**Films with (11-20) faces that contain oxygen: surface energy and mean nearest-neighbour distance**

The table below lists the surface energy and mean nearest-neighbour distance of 11 films with (11-20) faces that contain oxygen, all calculated with SevenNet-l3i5+D3(BJ) in SevenNet 0.13.0.

```
crystal,crystal structure,film,surface energy (J/m²),mean nearest-neighbour distance (Å)
ScAlO3(11-20),R3m,8.0 Å,1.631,1.8761
Al2O3(11-20),R-3,7.2 Å,2.033,1.8095
MgZnO2(11-20),R-3m,9.1 Å,2.118,2.0497
YAlO3(11-20),R-3c,5.3 Å,1.521,1.9212
InGaZnO4(11-20),R3m,6.6 Å,1.225,1.9531
Sc2O3(11-20),R3m,10.2 Å,1.019,2.0081
KSrCO3F(11-20),P-6m2,10.5 Å,0.557,1.8323
CdAs2O6(11-20),P-31m,9.8 Å,1.243,1.8556
CuScO2(11-20),P6_3/mmc,6.4 Å,1.255,1.8778
ScInCdO4(11-20),R3m,6.8 Å,1.152,2.0880
ZrZnO3(11-20),R3c,7.9 Å,1.361,1.9936
```

Knowing the mean nearest-neighbour distance of a crystal here tells you little about its surface energy, since the two show no clear connection. A mean surface energy of 1.728 J/m² is found for the 3 crystals that contain aluminium, against 1.241 J/m² for all the others.